Calculated defect formation energy and density of states near the Fermi level of titanium vacancies in crystals that contain silicon

Calculations with PBE in the unnamed plane-wave code provide the defect formation energy and density of states near the Fermi level of the 7 titanium vacancies in crystals that contain silicon shown in the table below.

```
crystal	crystal structure	defect	defect formation energy (eV)	DOS within 0.4 eV of the Fermi level (states/eV per atom)
TiReSi	P-62m	Ti vacancy, cell of 26 atoms	4.47	0.52
Ti2CoNiSi8	Cmmm	Ti vacancy, cell of 23 atoms	3.93	0.42
HfTiSi2	P2_1/m	Ti vacancy, cell of 31 atoms	3.22	0.44
TiNbSiGe	Cm	Ti vacancy, cell of 31 atoms	2.10	0.52
TiVSi2	Pmmm	Ti vacancy, cell of 31 atoms	2.09	0.72
Ti3TaSi4	Pmmm	Ti vacancy (site 1 of 3), cell of 31 atoms	1.99	0.61
TiSi	Cmmm	Ti vacancy, cell of 31 atoms	0.56	0.67
```

In general, the density of states near the Fermi level decreases as the defect formation energy increases, although the correspondence is not strict. One departure concerns the Ti vacancy in TiReSi and the Ti vacancy in HfTiSi2. With a defect formation energy of 4.47 eV, the Ti vacancy in TiReSi exceeds the Ti vacancy in HfTiSi2 (3.22 eV), while its density of states near the Fermi level, at 0.52 states/eV per atom, is higher than that of the Ti vacancy in HfTiSi2, at 0.44 states/eV per atom.

A similar defect formation energy does not guarantee a similar density of states near the Fermi level: the Ti vacancy in TiNbSiGe and the Ti vacancy in TiVSi2, at 2.10 eV and 2.09 eV, have a density of states near the Fermi level of 0.52 states/eV per atom and 0.72 states/eV per atom respectively. The density of states near the Fermi level is highest for the Ti vacancy in TiVSi2, at 0.72 states/eV per atom, and lowest for the Ti vacancy in Ti2CoNiSi8, at 0.42 states/eV per atom.

The energies quoted refer to neutral defects and to exchange of atoms with the pure elements.